Here we look at 16 crystals of two elements. Their volume per atom and density were calculated with Vashishta, using LAMMPS, and are given in the table. Unlike the other columns, the mean atomic mass is taken from the formula and not from the calculations.

| crystal | structure | mean atomic mass (u) | volume per atom (Å³) | density (g/cm³) |
|---|---|---|---|---|
| SiO2 | P6_3/mmc | 20.03 | 17.141 | 1.94 |
| SiO2 | I-42d | 20.03 | 14.504 | 2.29 |
| SiC | wurtzite | 20.05 | 10.172 | 3.27 |
| SiO2 | P2_1 | 20.03 | 14.364 | 2.32 |
| SiO2 | I-4m2 | 20.03 | 20.551 | 1.62 |
| SiO2 | P6_522 | 20.03 | 17.804 | 1.87 |
| SiO2 | P3_221 | 20.03 | 12.582 | 2.64 |
| SiO2 | Pccn | 20.03 | 13.541 | 2.46 |
| SiC | P3m1 | 20.05 | 10.318 | 3.23 |
| InP | P4_2/mnm | 72.90 | 27.562 | 4.39 |
| SiO2 | P1 | 20.03 | 16.898 | 1.97 |
| SiC | R3m | 20.05 | 10.321 | 3.23 |
| SiO2 | R32 | 20.03 | 15.588 | 2.13 |
| InP | zinc blende | 72.90 | 25.262 | 4.79 |
| SiO2 | P6_222 | 20.03 | 13.329 | 2.50 |
| InP | wurtzite | 72.90 | 25.844 | 4.68 |

InP (P4_2/mnm) comes out with the largest volume per atom in the table, 27.562 Å³, while SiC (wurtzite) has the smallest, 10.172 Å³. For these crystals, the mean atomic mass does not follow the volume per atom in any obvious way. The 3 crystals that contain indium have a mean volume per atom of 26.223 Å³, compared with 14.393 Å³ for the others.